Densities of states near the Fermi level for a set of crystals of space group P4/mmm

The table below gives the calculated densities of states near the Fermi level of 13 crystals of space group P4/mmm, obtained with WC in GPAW. All structures were relaxed with PBEsol before these calculations. The mean atomic mass is not a calculated result but follows from the formula.

```
crystal      mean atomic mass (u)  DOS within 0.2 eV of the Fermi level (states/eV per atom)
TiNiSi2                      40.7                                                      0.478
TiAl2Cu                      41.3                                                      0.452
VMoN2                        43.7                                                      0.821
NaInO                        51.3                                                      0.226
KSn2PCl6                     52.0                                                      1.365
La2TiRuO6                    52.3                                                      0.278
RbSn2PCl6                    56.7                                                      1.395
CsSn2PCl6                    61.4                                                      1.445
TaNiSi2                      74.0                                                      0.621
Cs2TlAgCl6                   79.1                                                      0.134
NbPb2BiO6                    81.2                                                      0.220
Hf2VCo                      116.7                                                      1.122
RbAu3IBrCl2                 119.3                                                      0.251
```

Of these crystals, CsSn2PCl6 has the highest density of states near the Fermi level, at 1.445 states/eV per atom, whilst Cs2TlAgCl6 has the lowest density of states near the Fermi level, at 0.134 states/eV per atom. Knowing the density of states near the Fermi level of a crystal here says little about its mean atomic mass. The series KSn2PCl6 1.365 states/eV per atom, RbSn2PCl6 1.395 states/eV per atom, CsSn2PCl6 1.445 states/eV per atom changes one element down a group, and the density of states near the Fermi level increases each time. Splitting the table, the 3 crystals that contain phosphorus give a mean density of states near the Fermi level of 1.402 states/eV per atom, the remainder 0.460 states/eV per atom.